Collected here are the change in volume per atom, density of states near the Fermi level and distance to the site's neighbours of 7 point defects in crystals that contain tungsten. None of the values is taken from experiment, since each was obtained in an r2SCAN calculation with GPAW.

```json
[
  {"crystal": "RbWN2F", "crystal structure": "P4/mmm", "defect": "25% C", "change in volume (%)": 2.596, "DOS within 0.4 eV of the Fermi level (states/eV per atom)": 0.3, "mean distance to neighbours (Å)": 2.08},
  {"crystal": "TaWN2", "crystal structure": "Pmm2", "defect": "25% Sb", "change in volume (%)": 5.116, "DOS within 0.4 eV of the Fermi level (states/eV per atom)": 0.3, "mean distance to neighbours (Å)": 2.40},
  {"crystal": "Hf3Al2WC2", "crystal structure": "P3m1", "defect": "25% Si", "change in volume (%)": 4.510, "DOS within 0.4 eV of the Fermi level (states/eV per atom)": 0.4, "mean distance to neighbours (Å)": 2.60},
  {"crystal": "WMoN2", "crystal structure": "P3m1", "defect": "12.5% S", "change in volume (%)": 5.095, "DOS within 0.4 eV of the Fermi level (states/eV per atom)": 0.4, "mean distance to neighbours (Å)": 2.50},
  {"crystal": "W3Mo5", "crystal structure": "Pmmm", "defect": "16.7% Nb", "change in volume (%)": 0.544, "DOS within 0.4 eV of the Fermi level (states/eV per atom)": 0.5, "mean distance to neighbours (Å)": 2.75},
  {"crystal": "WMo2", "crystal structure": "CdI2 type", "defect": "25% Cr", "change in volume (%)": -2.169, "DOS within 0.4 eV of the Fermi level (states/eV per atom)": 0.6, "mean distance to neighbours (Å)": 2.70},
  {"crystal": "TiRu5W4", "crystal structure": "P4/mmm", "defect": "25% Ta", "change in volume (%)": 1.310, "DOS within 0.4 eV of the Fermi level (states/eV per atom)": 0.9, "mean distance to neighbours (Å)": 2.82}
]
```

The mean density of states near the Fermi level amounts to 0.3 states/eV per atom among the 3 crystals that contain nitrogen and to 0.6 states/eV per atom among the remaining ones. On the whole, the distance to the site's neighbours is larger where the density of states near the Fermi level is higher, even if not every pair of crystals follows this pattern. One pair that departs from this trend is WMo2 with 25% Cr and W3Mo5 with 16.7% Nb. Although the density of states near the Fermi level of WMo2 with 25% Cr is higher (0.6 states/eV per atom compared with 0.5 states/eV per atom), its distance to the site's neighbours of 2.70 Å is smaller than the 2.75 Å found for W3Mo5 with 16.7% Nb.